**Calculated formation energy and Fermi velocity for crystals that contain niobium**

PBE calculations with GPAW 26.7.0 were performed for 10 crystals that contain niobium, and the resulting formation energy and Fermi velocity are given in the table.

| crystal | structure | formation energy (eV/atom) | mean Fermi velocity (×10⁵ m/s) |
|---|---|---|---|
| NbMo | Imma | -0.12 | 6.67 |
| TaNbRe2 | P2/m | -0.17 | 6.25 |
| NbIr | P4/mmm | -0.54 | 6.08 |
| TiNbSi2 | P-6m2 | -0.40 | 5.66 |
| TaNbB2 | P4/mmm | -0.64 | 5.37 |
| Nb2Mo | P-3m1 | -0.07 | 5.19 |
| HfNbSi | P3m1 | -0.15 | 4.22 |
| Ta2Nb | P-3m1 | -0.01 | 3.78 |
| TiNbCo2 | Pmm2 | -0.23 | 2.53 |
| NbVN2 | P-6m2 | -1.09 | 2.39 |

Among the crystals listed, NbMo exhibits the highest Fermi velocity, at 6.67 ×10⁵ m/s, while NbVN2 exhibits the lowest, at 2.39 ×10⁵ m/s. A clear connection between Fermi velocity and formation energy cannot be established from these data.